This exercise uses calculated data for 18 crystals that contain nickel. The table gives mean nearest-neighbour distance and formation energy, obtained with optB88-vdW in VASP 6.6.1.

| crystal | mean nearest-neighbour distance (Å) | formation energy (eV/atom) |
|---|---|---|
| LaNiPt4 (Cmmm) | 2.6972 | -0.7388 |
| LaNi2Pt3 (Cmmm) | 2.6683 | -0.6581 |
| Al4CoNi2Cu (Pmmm) | 2.4939 | -0.5336 |
| CoNiS3 (R-3) | 2.2458 | -0.5258 |
| HfNi2 (cubic Laves) | 2.5813 | -0.4872 |
| Ni3Pb2S2 (R-3m) | 2.3702 | -0.4288 |
| TiNi (Pmma) | 2.5423 | -0.4094 |
| NiPd2PtGe4 (Pm) | 2.4753 | -0.3858 |
| Ni4Si3Ge (Pm) | 2.3022 | -0.3813 |
| NiRuSi2 (P4mm) | 2.3538 | -0.3735 |
| NiPdSi2 (Pmm2) | 2.3813 | -0.3326 |
| CoNiSe3 (R-3) | 2.3746 | -0.2887 |
| NiPt2Si6 (Immm) | 2.4098 | -0.2852 |
| AlNiCu2 (Heusler) | 2.5044 | -0.2154 |
| V2NiSi6 (Immm) | 2.4150 | -0.1315 |
| In3Ni2Cu (Cmmm) | 2.6435 | -0.1300 |
| In3CoNi2 (Cmmm) | 2.6075 | -0.0985 |
| CoNiPt2 (Pmmm) | 2.6521 | -0.0924 |

Plotting the mean nearest-neighbour distance against the formation energy would give a scattered picture. In this table the two show no clear connection. The highest formation energy in the table belongs to CoNiPt2, at -0.0924 eV/atom. The lowest belongs to LaNiPt4, at -0.7388 eV/atom.